## Worked example: Fermi velocity and density of states near the Fermi level of crystals of space group P4/mmm

Consider the following 16 crystals of space group P4/mmm. Their Fermi velocity and density of states near the Fermi level were calculated using VASP at the MS2 level, and the results are given in the table. All geometries were taken from earlier relaxations with PBEsol. Unlike the other columns, the mean atomic mass needs no calculation beyond the formula itself.

| crystal | mean atomic mass (u) | mean Fermi velocity (×10⁵ m/s) | DOS within 0.2 eV of the Fermi level (states/eV per atom) |
|---|---|---|---|
| TiNbN2 | 42.2 | 8.156 | 0.43 |
| ZnPt | 130.2 | 11.319 | 0.22 |
| Ti2PtRh | 98.4 | 3.613 | 1.09 |
| MnGa2Co | 63.3 | 4.841 | 0.38 |
| MnGa2Ru | 73.9 | 4.365 | 0.44 |
| ZnNiCu2 | 62.8 | 6.817 | 0.27 |
| MnGa2Ir | 96.7 | 5.989 | 0.36 |
| ZnPd | 85.9 | 10.704 | 0.21 |
| InHgO | 110.5 | 7.216 | 0.38 |
| FeNiPt2 | 126.2 | 4.341 | 0.63 |
| ZnNi | 62.0 | 6.989 | 0.31 |
| InAuO | 109.3 | 6.218 | 0.35 |
| CuIr | 127.9 | 3.487 | 1.47 |
| CuAu | 130.3 | 10.863 | 0.31 |
| MnGa2Fe | 62.6 | 3.368 | 0.60 |
| Ga2PtRh | 109.4 | 5.432 | 0.44 |

As a general tendency, where the Fermi velocity is higher, the density of states near the Fermi level is lower. Compare TiNbN2 with InAuO. The Fermi velocity of TiNbN2 is higher (8.156 ×10⁵ m/s against 6.218 ×10⁵ m/s), while its density of states near the Fermi level is higher (0.43 states/eV per atom against 0.35 states/eV per atom).

Comparing Ti2PtRh with MnGa2Fe gives another exception. Although Ti2PtRh has the higher Fermi velocity, at 3.613 ×10⁵ m/s against 3.368 ×10⁵ m/s, its density of states near the Fermi level of 1.09 states/eV per atom is higher than the 0.60 states/eV per atom found for MnGa2Fe. No crystal in the table exceeds the density of states near the Fermi level of CuIr, which is 1.47 states/eV per atom, and none falls below that of ZnPd, which is 0.21 states/eV per atom. Of the crystals listed, 4 contain zinc. Their mean density of states near the Fermi level is 0.25 states/eV per atom, against 0.57 states/eV per atom for the others.